The density of states near the Fermi level and Fermi velocity of crystals that contain tantalum

Using Elk at the PBEsol level, we have calculated the density of states near the Fermi level and Fermi velocity of 9 crystals that contain tantalum, and the table below sets them side by side.

| crystal | DOS within 0.2 eV of the Fermi level (states/eV per atom) | mean Fermi velocity (×10⁵ m/s) |
|---|---|---|
| Li3Ta (Cu3Au type) | 1.498 | 1.863 |
| Ta2Nb (P-3m1) | 1.298 | 3.923 |
| Ta2Nb (CdI2 type) | 1.293 | 4.592 |
| TiTaRu2 (P4/mmm) | 0.770 | 3.475 |
| TaIr2Mo (P4/mmm) | 0.695 | 5.807 |
| TiTaGe2 (Pmm2) | 0.449 | 5.694 |
| TaC (zinc blende) | 0.360 | 6.953 |
| HfTaN2 (P-6m2) | 0.320 | 5.008 |
| TaB (Cmcm) | 0.208 | 6.562 |

The table suggests that the Fermi velocity generally runs against the density of states near the Fermi level: crystals whose density of states near the Fermi level is higher mostly have a Fermi velocity that is lower. Looking closely, TaIr2Mo and HfTaN2 do not fit the pattern. The density of states near the Fermi level is 0.695 states/eV per atom for TaIr2Mo and 0.320 states/eV per atom for HfTaN2, while the Fermi velocity is 5.807 ×10⁵ m/s for TaIr2Mo and 5.008 ×10⁵ m/s for HfTaN2, so the Fermi velocity of TaIr2Mo is higher. In the table, TaC has the highest Fermi velocity and Li3Ta the lowest, with values of 6.953 ×10⁵ m/s and 1.863 ×10⁵ m/s respectively.